**Calculated density, transverse speed of sound, longitudinal speed of sound and shear modulus of crystals that contain cadmium**

This table gives the density, transverse speed of sound, longitudinal speed of sound and shear modulus of 12 crystals that contain cadmium. The values come from PET-OMat-S calculations run in UPET.

| crystal | structure | density (g/cm³) | transverse speed of sound (km/s) | longitudinal speed of sound (km/s) | shear modulus (GPa) |
|---|---|---|---|---|---|
| Mg2Cd3TeS4 | I-4m2 | 4.0 | 2.0 | 4.202 | 16 |
| ZnGa2CdCu2S6 | P1 | 4.3 | 2.6 | 4.983 | 30 |
| Cs4CdPb3Br12 | Im-3m | 4.5 | 1.3 | 2.616 | 8 |
| Mg3Zn2CdTe6 | Cm | 4.5 | 1.8 | 3.511 | 15 |
| MgCd3Te4 | P-43m | 5.0 | 1.6 | 3.192 | 12 |
| Mg3CdTe2Se2 | Pmmm | 5.1 | 2.5 | 4.276 | 32 |
| Cd6Te3SeS2 | P31m | 5.2 | 1.6 | 3.335 | 13 |
| LiLaCdP2 | Pmmm | 5.3 | 2.5 | 4.376 | 32 |
| Y2MgCdNi | Cmmm | 5.3 | 2.2 | 4.111 | 25 |
| Al4CdPt | R-3m | 6.0 | 2.1 | 4.485 | 26 |
| LaCd | CsCl type | 6.8 | 1.2 | 2.839 | 10 |
| Cd2Co2N | Cmmm | 8.5 | 1.7 | 3.901 | 25 |

The largest value of the density is 8.5 g/cm³, for Cd2Co2N. The smallest is 4.0 g/cm³, for Mg2Cd3TeS4. The transverse speed of sound varies without a clear pattern when the crystals are compared by density. Cd6Te3SeS2 and LiLaCdP2 have nearly the same density, at 5.2 g/cm³ and 5.3 g/cm³. Their values of the transverse speed of sound differ clearly, at 1.6 km/s and 2.5 km/s.

These calculations do not tell whether each crystal can be made. A few of them have only been described on paper.